## The formation energy and density of crystals that contain niobium from calculation

The table below collects the formation energy and density of 7 crystals that contain niobium, all of which were calculated at the PBEsol level with VASP.

| crystal | formation energy (eV/atom) | density (g/cm³) |
|---|---|---|
| Nb2AsP (Cc) | -0.922 | 7.42 |
| NbCo6Si3Ge3 (P6mm) | -0.470 | 7.97 |
| MgNb6In (Pm-3) | 0.135 | 8.04 |
| ZrHfNbPb3O9 (P3m1) | -2.416 | 8.98 |
| HfNb2CN2 (Immm) | -1.268 | 10.18 |
| TaNb2N3 (Cmmm) | -1.167 | 10.78 |
| TaNb2Ru2W (P4mm) | -0.200 | 13.16 |

Within this table, the density and the formation energy show no clear relation to each other. Of the crystals in the table, MgNb6In has the highest formation energy, at 0.135 eV/atom, while ZrHfNbPb3O9 has the lowest, at -2.416 eV/atom. Calculations of this kind do not show whether all of these crystals can be made, and some of them exist only on paper.